# Computed values of elastic constant C11 and elastic constant C33 for crystals of three elements

Below are 13 crystals of three elements with their elastic constant C11 and elastic constant C33. All values are calculated, with MACE-MPA-0 in MACE.

```
crystal	C11 (GPa)	C33 (GPa)
InBSb2 (R3m)	51.4	119.8
Si6SnPb (P-42m)	91.1	94.0
ScNbSn4 (I422)	106.5	82.4
FePd6Pt (P4/mmm)	224.7	229.6
ZnNiPd2 (P4/mmm)	239.2	175.3
Pt4SbP7 (R3)	303.5	253.2
DyYN2 (P4/mmm)	320.5	316.3
TiCo4W (P-6m2)	328.0	288.9
Co2NiRu (P-6m2)	382.9	371.2
V4ZnC3 (P6_3/mmc)	389.1	415.0
Hf3Nb2O10 (I4/mmm)	403.1	542.1
Hf5C4N (R-3m)	550.5	514.6
W2MoN3 (P-6m2)	734.5	933.0
```

Where the elastic constant C11 is higher, the elastic constant C33 tends to be higher too. The tendency does not hold for ScNbSn4 and InBSb2. The elastic constant C11 of ScNbSn4 is higher (106.5 GPa against 51.4 GPa), but its elastic constant C33 (82.4 GPa) is lower than that of InBSb2 (119.8 GPa).